Calculated distance to the site's neighbours, change in volume per atom and maximum atomic spin moment of point defects in crystals that contain selenium

Here I report calculated distance to the site's neighbours, change in volume per atom and maximum atomic spin moment for 8 point defects in crystals that contain selenium. All values come from rVV10 calculations carried out in the unnamed plane-wave code.

```json
[
  {"crystal": "InSe", "crystal structure": "P6_3/mmc", "defect": "W-doped, cell of 32 atoms", "mean distance to neighbours (Å)": 2.655, "change in volume (%)": -3.178, "max. spin moment of an atom (μB)": 1.183},
  {"crystal": "TaSe2", "crystal structure": "P6_3/mmc", "defect": "25% V", "mean distance to neighbours (Å)": 2.554, "change in volume (%)": -1.964, "max. spin moment of an atom (μB)": 0.877},
  {"crystal": "HfSe2", "crystal structure": "CdI2 type", "defect": "Mn-doped, cell of 27 atoms", "mean distance to neighbours (Å)": 2.568, "change in volume (%)": -1.494, "max. spin moment of an atom (μB)": 3.030},
  {"crystal": "Ge2SeS", "crystal structure": "P2_1/m", "defect": "Al-doped, cell of 32 atoms", "mean distance to neighbours (Å)": 2.427, "change in volume (%)": -0.634, "max. spin moment of an atom (μB)": 0.135},
  {"crystal": "MoSe2", "crystal structure": "P6_3/mmc", "defect": "25% V", "mean distance to neighbours (Å)": 2.523, "change in volume (%)": -0.331, "max. spin moment of an atom (μB)": 0.947},
  {"crystal": "Co3Cu3Se2S4", "crystal structure": "P3m1", "defect": "16.7% Cl", "mean distance to neighbours (Å)": 2.303, "change in volume (%)": 1.012, "max. spin moment of an atom (μB)": 0.698},
  {"crystal": "VSe2", "crystal structure": "CdI2 type", "defect": "Bi-doped, cell of 27 atoms", "mean distance to neighbours (Å)": 2.948, "change in volume (%)": 1.651, "max. spin moment of an atom (μB)": 1.128},
  {"crystal": "TaMnTe2Se2", "crystal structure": "P-6m2", "defect": "Mg-doped, cell of 24 atoms", "mean distance to neighbours (Å)": 2.861, "change in volume (%)": 1.737, "max. spin moment of an atom (μB)": 2.488}
]
```

At the upper end of the change in volume per atom values lies Mg-doped TaMnTe2Se2 with 1.737 %. At the lower end lies W-doped InSe with -3.178 %. No consistent trend links the change in volume per atom to the distance to the site's neighbours among these crystals.